The minimum optical phonon frequency and Young's modulus shown in the table for 7 crystals of space group P3m1 that contain platinum are not measured but computed, using SevenNet-0 as implemented in SevenNet.

\begin{tabular}{lrr}
\hline
crystal & min. optical phonon at Γ (cm⁻¹) & Young's modulus (GPa) \\
\hline
CoPdPt & 63.52 & 174 \\
FeNiPt & 65.80 & 114 \\
AgPt2Ru & 25.56 & 104 \\
Al2NiCuPt & 83.75 & 104 \\
NiAg2Pt & 39.89 & 98 \\
Al3CuPt & 86.66 & 77 \\
Mn3Ni2PtSb3 & 41.80 & 62 \\
\hline
\end{tabular}

Comparing the Young's modulus with the minimum optical phonon frequency across the table, we find no consistent pattern connecting them. Of all the crystals in the table, CoPdPt has the highest Young's modulus, at 174 GPa, whereas Mn3Ni2PtSb3 has the lowest Young's modulus, at 62 GPa.